**Surface energy and mean nearest-neighbour distance of films that contain gallium**

Calculations with SevenNet-l3i5 in SevenNet gave the surface energy and mean nearest-neighbour distance listed here for 14 films that contain gallium.

```
crystal             crystal structure    film  surface energy (J/m²)  mean nearest-neighbour distance (Å)
VGaC2(11-20)                     P3m1   5.1 Å                   1.45                                 1.88
Al2Ga2GeO8(001)                  C2/m  15.2 Å                   1.21                                 1.84
GaP(11-20)                   wurtzite   9.7 Å                   0.62                                 2.35
Ga2O3(0001)                      R-3c   9.0 Å                   0.85                                 1.90
AlGa2In2As5(11-20)                R3m   4.2 Å                   0.41                                 2.48
AlGaIn2P4(010)                     Cm   4.0 Å                   0.56                                 2.38
GaAl3As4(010)                      Cm   8.0 Å                   0.60                                 2.45
Al2Ga3P5(11-20)                   R3m   7.8 Å                   0.78                                 2.34
Ga4InSb5(11-20)                   R3m   4.5 Å                   0.33                                 2.67
AlGaAg2O4(11-20)                P-3m1   4.5 Å                   0.99                                 1.91
GaInBi2(001)                 P4_2/nmc  19.7 Å                   0.12                                 3.01
Al3Ga2(010)                      C2/m   7.4 Å                   0.56                                 2.77
GaAs(10-10)                  wurtzite  13.9 Å                   0.47                                 2.45
GaN(110)                  zinc blende   6.4 Å                   1.64                                 1.90
```

At 1.64 J/m², the surface energy of GaN(110) is the highest in the table. The lowest is that of GaInBi2(001), at 0.12 J/m². Across the table, the mean nearest-neighbour distance tends to be smaller in crystals whose surface energy is higher. Al3Ga2(010) and AlGa2In2As5(11-20) go against this tendency. The surface energy of Al3Ga2(010) is higher (0.56 J/m² against 0.41 J/m²), yet its mean nearest-neighbour distance is larger: 2.77 Å against 2.48 Å. The 4 crystals that contain indium have a mean surface energy of 0.35 J/m², the others one of 0.92 J/m².